Films that contain chromium compared by density of states near the Fermi level and maximum atomic spin moment

With r2SCAN in the unnamed code, we calculate the density of states near the Fermi level and maximum atomic spin moment of 8 films that contain chromium and list them below. All structures here are relaxed beforehand with PBE.

| crystal | crystal structure | film | DOS within 0.2 eV of the Fermi level (states/eV per atom) | max. spin moment of an atom (μB) |
|---|---|---|---|---|
| Li2CrO3(010) | Cc | 12.7 Å | 0.268 | 2.1 |
| CrSb(10-10) | NiAs type | 7.0 Å | 0.344 | 3.3 |
| Cr3Te4(001) | C2/m | 18.4 Å | 0.349 | 3.5 |
| MnCr2Te6(001) | – | 8 Å, Cr at the surface | 0.459 | 3.5 |
| CrSb2(101) | I4/mcm | 10.8 Å | 0.563 | 3.4 |
| NbCrP(001) | Pnma | 3.7 Å | 0.669 | 0.5 |
| CrCo2Si(110) | Heusler | 8.0 Å | 0.715 | 2.8 |
| Cr2Ni5Mo3Si5(110) | – | 10 Å, Cr at the surface | 0.760 | 3.5 |

We see no clear link between the maximum atomic spin moment and the density of states near the Fermi level here.